### Crystals of space group P-3m1 that contain antimony and their formation energy, density and mean nearest-neighbour distance

We calculated the formation energy, density and mean nearest-neighbour distance of 7 crystals of space group P-3m1 that contain antimony with PBEsol, using the unnamed plane-wave code. The results are given in the table. The column for mean atomic mass is derived from the formula alone.

| crystal | formation energy (eV/atom) | density (g/cm³) | mean atomic mass (u) | mean nearest-neighbour distance (Å) |
|---|---|---|---|---|
| FeHgSb2 | 0.086 | 9.6 | 125 | 2.67 |
| ZnFe2HgSb4 | 0.047 | 8.9 | 108 | 2.61 |
| ZnFeSb2 | 0.004 | 8.0 | 91 | 2.57 |
| SrZn2Sb2 | −0.468 | 5.8 | 92 | 2.81 |
| Sc3Sb2S | −1.290 | 5.2 | 68 | 2.76 |
| Y3Sb2S | −1.487 | 5.8 | 90 | 2.92 |
| La3Sb2S | −1.557 | 6.3 | 115 | 3.09 |

The largest mean nearest-neighbour distance in the table is that of La3Sb2S, 3.09 Å. The smallest is that of ZnFeSb2, 2.57 Å. The mean nearest-neighbour distance tends to be smaller in crystals whose formation energy is higher. An exception is FeHgSb2. Its formation energy is higher than that of ZnFeSb2 (0.086 eV/atom against 0.004 eV/atom), but its mean nearest-neighbour distance is larger: 2.67 Å against 2.57 Å. The series Sc3Sb2S 2.76 Å, Y3Sb2S 2.92 Å, La3Sb2S 3.09 Å shows a mean nearest-neighbour distance that rises with each step down the group.